Films with (11-20) faces: density of states near the Fermi level and work function

This entry collects 14 films with (11-20) faces. For each one, the density of states near the Fermi level and work function were calculated with PBE, and the runs were done in CP2K. The crystal structures were relaxed beforehand with PBEsol, a different method from the one used for the values here.

```
crystal          crystal structure   film  DOS within 0.2 eV of the Fermi level (states/eV per atom)  work function (eV)
YB2(11-20)                  P6/mmm  9.8 Å                                                      0.484                2.95
LiOsO3(11-20)                  R3c  5.0 Å                                                      0.546                5.10
CrSb(11-20)              NiAs type  7.9 Å                                                      0.530                4.39
ZrHfN2(11-20)                P-6m2  7.9 Å                                                      0.526                3.83
TiAl(11-20)                WC type  4.3 Å                                                      1.150                3.86
CdSnSb2(11-20)                 R3m  6.9 Å                                                      0.548                4.74
AlNi(11-20)                   R-3m  6.8 Å                                                      0.671                4.21
CuAuSn2(11-20)               P-3m1  6.3 Å                                                      0.542                4.44
IrRu(11-20)                   R-3m  6.7 Å                                                      1.282                4.42
Re(11-20)                      hcp  9.6 Å                                                      0.744                4.48
PdPtSnSb(11-20)               P3m1  6.2 Å                                                      0.474                4.46
WMoN2(11-20)                 P-6m2  7.1 Å                                                      0.606                4.45
HfMoN2(11-20)                P-6m2  4.4 Å                                                      0.659                3.89
SrMn2As2(11-20)              P-3m1  4.0 Å                                                      0.668                3.39
```

If you sort the entries by density of states near the Fermi level, the work function does not follow any clear pattern. The highest density of states near the Fermi level in the table belongs to IrRu(11-20), at 1.282 states/eV per atom. At the other end, PdPtSnSb(11-20) has the lowest density of states near the Fermi level, at 0.474 states/eV per atom.